## Computed lattice parameter b, density and lattice parameter a for crystals of space group F222 that contain silicon

The table lists the lattice parameter b, density and lattice parameter a of 9 crystals of space group F222 that contain silicon, calculated with PET-MAD-S 1.6 in UPET 0.3.1. Calculations of this kind do not establish whether all of these crystals can be synthesised, and some exist only on paper.

| crystal | b (Å) | density (g/cm³) | a (Å) |
|---|---|---|---|
| NbNiSi4 | 8.014 | 5.433 | 4.59 |
| TiWSi4 | 8.107 | 7.055 | 4.63 |
| TiMoSi4 | 8.118 | 5.263 | 4.64 |
| ZrWSi4 | 8.325 | 7.284 | 4.81 |
| TiMoSi2Ge2 | 8.345 | 6.653 | 4.77 |
| HfTiSi4 | 8.414 | 6.224 | 4.93 |
| TiTaSi2Ge2 | 8.424 | 7.941 | 4.87 |
| TiNbSi2Ge2 | 8.505 | 6.266 | 4.91 |
| HfTiSi2Ge2 | 8.609 | 7.426 | 5.05 |

A larger lattice parameter b mostly goes with a larger lattice parameter a. Compared with ZrWSi4, TiMoSi2Ge2 has a larger lattice parameter b, 8.345 Å against 8.325 Å, and nevertheless a smaller lattice parameter a, 4.77 Å against 4.81 Å.